### Calculated density, elastic constant C44 and elastic constant C33 for crystals of space group P4/mmm

The table lists density, elastic constant C44 and elastic constant C33 for 8 crystals of space group P4/mmm. All values were calculated at the MACE-MPA-0+D3(BJ) level with MACE.

```
crystal    density (g/cm³)  C44 (GPa)  C33 (GPa)
K4NiPtH4               3.5       6.87       34.2
TiSnPb2O6              8.7      82.53      279.1
Cs2TaNbO6              7.4     106.27      323.3
SrZrAl2O6              5.4     141.71      378.7
KLaHfSnO6              6.9      75.25      320.4
LaYAl2O6               6.0     140.94      353.6
CaZrAl2O6              4.8     140.30      383.2
BaZrAl2O6              5.9     131.35      323.4
```

The largest value of elastic constant C33 belongs to CaZrAl2O6 (383.2 GPa), the smallest to K4NiPtH4 (34.2 GPa). Elastic constant C33 and elastic constant C44 tend to rise together across the table. The tendency does not hold for KLaHfSnO6 compared with TiSnPb2O6. Although KLaHfSnO6 has the higher elastic constant C33 (320.4 GPa, against 279.1 GPa for TiSnPb2O6), its elastic constant C44 of 75.25 GPa is lower than the 82.53 GPa of TiSnPb2O6. With elastic constant C33 values of 320.4 GPa and 323.4 GPa, KLaHfSnO6 and BaZrAl2O6 are close in elastic constant C33. Their elastic constant C44 differs clearly: 75.25 GPa against 131.35 GPa. The 4 crystals that contain aluminium have a mean elastic constant C33 of 359.7 GPa. For the others, the mean is 239.2 GPa. Elastic constant C33 decreases at every step down the group in the series CaZrAl2O6 383.2 GPa, SrZrAl2O6 378.7 GPa, BaZrAl2O6 323.4 GPa.